Results for crystals that contain arsenic (longitudinal speed of sound and estimated Vickers hardness)

I calculated the longitudinal speed of sound and estimated Vickers hardness of 17 crystals that contain arsenic with PET-OMat-S, using UPET, and the values are collected in the table below.

| crystal | structure | longitudinal speed of sound (km/s) | estimated Vickers hardness (GPa) |
|---|---|---|---|
| Al4GaInAs6 | C222 | 5.14 | 5.48 |
| Ga3InSbAs3 | Pmm2 | 4.18 | 4.51 |
| AlGaIn2Sb3As | Cm | 3.86 | 3.57 |
| Ga6BSb4As3 | R3m | 4.31 | 5.08 |
| Al3In3Sb2AsP3 | Pmm2 | 4.63 | 4.33 |
| AlGa5As6 | P3m1 | 4.83 | 5.88 |
| AlGaSbAs | Pm | 4.60 | 4.84 |
| GaIn3As4 | P-43m | 4.06 | 4.06 |
| Ga4In2As3N3 | Cm | 4.88 | 6.24 |
| Al3Ga3As2P4 | Pmm2 | 6.08 | 6.74 |
| In2SbAs | P-4m2 | 3.66 | 3.17 |
| In8Sb3As5 | Pmm2 | 3.66 | 3.23 |
| In7As6P | R3 | 4.03 | 4.03 |
| Ga4SbAsP2 | R3m | 4.77 | 5.48 |
| Al3InSb3As | R3m | 4.38 | 4.05 |
| AlGa2InSb3As | Cm | 4.00 | 3.88 |
| Ga2InSb2As | Imm2 | 3.89 | 3.97 |

Where the estimated Vickers hardness is higher, the longitudinal speed of sound is mostly higher as well. An exception I noticed is Ga6BSb4As3: its estimated Vickers hardness of 5.08 GPa is above the 4.33 GPa of Al3In3Sb2AsP3, but its longitudinal speed of sound, 4.31 km/s, is lower than the 4.63 km/s I get for Al3In3Sb2AsP3. The same happens with Ga3InSbAs3 and Al3InSb3As. The estimated Vickers hardness is 4.51 GPa for Ga3InSbAs3 and 4.05 GPa for Al3InSb3As, so the estimated Vickers hardness of Ga3InSbAs3 is higher, and still the longitudinal speed of sound of Ga3InSbAs3 (4.18 km/s) is lower than that of Al3InSb3As (4.38 km/s).